Each row is one of 7 crystals of two elements. The columns give the density, elastic constant C11 and elastic constant C13. These are calculated values (PBEsol, Quantum ESPRESSO 7.5).

```
crystal,structure,density (g/cm³),C11 (GPa),C13 (GPa)
ZnS,R3m,4.217,128,47
NiMo,P4/mmm,10.105,465,219
CdF2,rutile,5.431,87,77
SiSn,R-3m,4.583,70,41
MnB2,P6/mmm,5.779,641,137
Al3Mo,I4/mmm,4.955,166,84
PdSe,P4_2/mmc,7.161,113,107
```

- As a rule, a higher density comes with a higher elastic constant C13. There may be exceptions.
- Compare CdF2 (density 5.431 g/cm³, elastic constant C13 77 GPa) with Al3Mo (density 4.955 g/cm³, elastic constant C13 84 GPa). CdF2 has the higher density, yet the lower elastic constant C13.
- ZnS has the lowest density of all entries. NiMo has the highest density.